For 10 crystals that contain indium, the mean nearest-neighbour distance and density given here were computed at the PET-MAD-S 1.6 level using UPET 0.3.1. The mean atomic mass requires no calculation beyond the chemical formula of each crystal.

| crystal | mean nearest-neighbour distance (Å) | density (g/cm³) | mean atomic mass (u) |
|---|---|---|---|
| Ga3InN4 (I-42m) | 1.977 | 6.40 | 47.50 |
| In2O3 (P-3m1) | 2.155 | 7.45 | 55.53 |
| YAlIn2N4 (R3m) | 2.258 | 6.96 | 50.19 |
| In2CuAgSe2S2 (P-4) | 2.432 | 5.29 | 77.89 |
| InCu3 (Cu3Au type) | 2.695 | 9.16 | 76.36 |
| InTlSe2 (I4/mcm) | 2.832 | 6.86 | 119.29 |
| LaIn5Ir (P4/mmm) | 2.928 | 8.94 | 129.32 |
| GaInTe2 (R-3m) | 3.010 | 6.58 | 109.94 |
| In2Bi (P-6m2) | 3.212 | 8.47 | 146.21 |
| SrIn3 (Cu3Au type) | 3.403 | 6.44 | 108.02 |

Among the crystals listed, SrIn3 has the largest mean nearest-neighbour distance, at 3.403 Å, while Ga3InN4 has the smallest, at 1.977 Å. In general, the mean nearest-neighbour distance rises with the mean atomic mass, though not in every case. A case that does not fit is the comparison of LaIn5Ir (mean atomic mass 129.32 u, mean nearest-neighbour distance 2.928 Å) with SrIn3 (mean atomic mass 108.02 u, mean nearest-neighbour distance 3.403 Å), where the higher mean atomic mass is accompanied by a smaller mean nearest-neighbour distance.